For 6 point defects in crystals that contain cobalt, the substitution energy and maximum gap near the Fermi level were calculated with PBEsol using GPAW, and the results are collected in the following table.

```
crystal      crystal structure                      defect  substitution energy (eV)  max. gap near the Fermi level (eV)
Y2CoAgBi2                  R3m  Zr-doped, cell of 24 atoms                      1.23                                 0.3
ZnCo2S4                 spinel  Al-doped, cell of 28 atoms                     −0.35                                 0.3
VCoNiSi3                   R3m  Ta-doped, cell of 24 atoms                      0.21                                 0.4
Y2CoAgSb2                  R3m  Au-doped, cell of 24 atoms                     −0.77                                 0.5
Al2CoO4                 spinel  Zn-doped, cell of 28 atoms                     −2.10                                 0.9
Nb4Co4Sn3Pb              P-43m  Bi-doped, cell of 24 atoms                      1.33                                 0.9
```

Comparing substitution energy with maximum gap near the Fermi level across the table reveals no clear pattern.